Computed density and density of states near the Fermi level for crystals that contain carbon

For this table we took 17 crystals that contain carbon and ran PBEsol calculations in GPAW 26.7.0 to get their density and density of states near the Fermi level. The mean atomic mass was simply worked out from each formula and was not part of the calculated results.

```json
[
  {"crystal": "CuC6", "structure": "P6/mmm", "density (g/cm³)": 3.68, "DOS within 0.2 eV of the Fermi level (states/eV per atom)": 0.2, "mean atomic mass (u)": 19.4},
  {"crystal": "Ca3ZrAs2C", "structure": "P-6m2", "density (g/cm³)": 3.73, "DOS within 0.2 eV of the Fermi level (states/eV per atom)": 0.4, "mean atomic mass (u)": 53.3},
  {"crystal": "VBC2", "structure": "P3m1", "density (g/cm³)": 4.06, "DOS within 0.2 eV of the Fermi level (states/eV per atom)": 0.5, "mean atomic mass (u)": 21.4},
  {"crystal": "Ti2SiC", "structure": "P-6m2", "density (g/cm³)": 4.37, "DOS within 0.2 eV of the Fermi level (states/eV per atom)": 0.4, "mean atomic mass (u)": 34.0},
  {"crystal": "Sc3CoC4", "structure": "Immm", "density (g/cm³)": 4.65, "DOS within 0.2 eV of the Fermi level (states/eV per atom)": 0.4, "mean atomic mass (u)": 30.2},
  {"crystal": "TiC", "structure": "rock salt", "density (g/cm³)": 5.01, "DOS within 0.2 eV of the Fermi level (states/eV per atom)": 0.2, "mean atomic mass (u)": 29.9},
  {"crystal": "Ge2SnC", "structure": "R3m", "density (g/cm³)": 5.94, "DOS within 0.2 eV of the Fermi level (states/eV per atom)": 0.1, "mean atomic mass (u)": 69.0},
  {"crystal": "Zr2C", "structure": "R-3m", "density (g/cm³)": 6.44, "DOS within 0.2 eV of the Fermi level (states/eV per atom)": 0.5, "mean atomic mass (u)": 64.8},
  {"crystal": "V2GaC", "structure": "R3m", "density (g/cm³)": 6.53, "DOS within 0.2 eV of the Fermi level (states/eV per atom)": 0.5, "mean atomic mass (u)": 45.9},
  {"crystal": "CrC", "structure": "WC type", "density (g/cm³)": 6.58, "DOS within 0.2 eV of the Fermi level (states/eV per atom)": 0.3, "mean atomic mass (u)": 32.0},
  {"crystal": "Nb3V2CN4", "structure": "Immm", "density (g/cm³)": 7.58, "DOS within 0.2 eV of the Fermi level (states/eV per atom)": 0.5, "mean atomic mass (u)": 44.9},
  {"crystal": "Cu6SeC", "structure": "P-6m2", "density (g/cm³)": 7.82, "DOS within 0.2 eV of the Fermi level (states/eV per atom)": 0.2, "mean atomic mass (u)": 59.0},
  {"crystal": "Nb2CN", "structure": "P4/mmm", "density (g/cm³)": 8.22, "DOS within 0.2 eV of the Fermi level (states/eV per atom)": 0.4, "mean atomic mass (u)": 53.0},
  {"crystal": "Ta2NbSiC4", "structure": "P3m1", "density (g/cm³)": 8.49, "DOS within 0.2 eV of the Fermi level (states/eV per atom)": 0.4, "mean atomic mass (u)": 66.4},
  {"crystal": "TaNb2WC4", "structure": "Pmm2", "density (g/cm³)": 11.26, "DOS within 0.2 eV of the Fermi level (states/eV per atom)": 0.6, "mean atomic mass (u)": 74.8},
  {"crystal": "TaC", "structure": "WC type", "density (g/cm³)": 14.13, "DOS within 0.2 eV of the Fermi level (states/eV per atom)": 0.8, "mean atomic mass (u)": 96.5},
  {"crystal": "HfWC", "structure": "P3m1", "density (g/cm³)": 15.00, "DOS within 0.2 eV of the Fermi level (states/eV per atom)": 0.4, "mean atomic mass (u)": 124.8}
]
```

Looking down the density column, HfWC came out on top with 15.00 g/cm³, while CuC6 was at the other end with 3.68 g/cm³. As a tendency rather than a strict rule, the crystals with the higher mean atomic masses also had the higher densities. One exception was Ca3ZrAs2C against CrC. Ca3ZrAs2C had the higher mean atomic mass (53.3 u against 32.0 u), yet its density was lower, 3.73 g/cm³ against 6.58 g/cm³. We found that Ca3ZrAs2C was less dense than CrC even though its atoms were heavier. The reason was that they took up more room: 23.715 Å³ per atom against 8.080 Å³. We grouped together the 3 crystals that contain tantalum. Their density averaged 11.29 g/cm³, while the other crystals averaged 6.40 g/cm³.